For 18 crystals that contain ruthenium I have put together the shear modulus, mean nearest-neighbour distance and bulk modulus below. None of these numbers are measured. They come from PET-OMat-S calculations run in UPET. I should add that the mean atomic mass was not calculated in the runs. You get it from the formula alone.

| crystal | structure | shear modulus (GPa) | mean atomic mass (u) | mean nearest-neighbour distance (Å) | bulk modulus (GPa) |
|---|---|---|---|---|---|
| TiRuSi4 | R-3m | 55.60 | 44 | 2.475 | 131.46 |
| Al8CoCuRu2 | P4/mmm | 69.28 | 45 | 2.483 | 114.29 |
| Al4Ni3Ru | P4/mmm | 88.87 | 48 | 2.519 | 167.98 |
| Al4Co2RhRu | Pmm2 | 109.45 | 54 | 2.500 | 183.53 |
| Al2CuRu | Amm2 | 77.45 | 55 | 2.565 | 152.07 |
| Al5NiCuRu3 | Pm | 96.25 | 56 | 2.541 | 169.00 |
| MnFeNi5Ru | Pmm2 | 92.25 | 63 | 2.500 | 171.03 |
| AlCu2Ru | R-3m | 44.00 | 64 | 2.502 | 166.81 |
| AlRuBi2O6 | R-3 | 60.38 | 64 | 2.042 | 131.11 |
| PdRuSi2 | Pmn2_1 | 95.02 | 66 | 2.427 | 184.68 |
| Ru4Si3Ge | R3 | 83.09 | 70 | 2.399 | 187.40 |
| Sc2TiRu3 | P-3m1 | 62.77 | 73 | 2.702 | 159.84 |
| IrRu7Si6Ge2 | Pm | 99.33 | 76 | 2.453 | 207.63 |
| AlRhRu | I4mm | 80.31 | 77 | 2.578 | 207.44 |
| Al4NiPt2Ru | Pmmm | 62.78 | 82 | 2.582 | 181.61 |
| SrHfRu2Ge2 | Pmn2_1 | 41.41 | 102 | 2.629 | 68.53 |
| AuRuGe2 | Pmn2_1 | 48.68 | 111 | 2.513 | 126.50 |
| Pt4Ru | Immm | 90.25 | 176 | 2.734 | 248.87 |

- Pt4Ru has the highest bulk modulus in the table, at 248.87 GPa. The lowest bulk modulus belongs to SrHfRu2Ge2, at 68.53 GPa.
- The shear modulus and the bulk modulus mostly move together in this table, with a higher shear modulus usually meaning a higher bulk modulus.
- An example that does not fit is Al8CoCuRu2, whose shear modulus of 69.28 GPa is higher than the 44.00 GPa of AlCu2Ru, while its bulk modulus, at 114.29 GPa, is lower than the 166.81 GPa of AlCu2Ru.
- Likewise, Al5NiCuRu3 has a higher shear modulus than AlRhRu (96.25 GPa and 80.31 GPa), but the bulk modulus of Al5NiCuRu3 is lower than that of AlRhRu, with 169.00 GPa against 207.44 GPa.
- The shear modulus is almost identical for Al4Ni3Ru and Pt4Ru, at 88.87 GPa and 90.25 GPa. Their bulk modulus is not: 167.98 GPa for Al4Ni3Ru and 248.87 GPa for Pt4Ru.

These calculations say nothing about whether every one of these crystals can be synthesised, and some exist only on paper.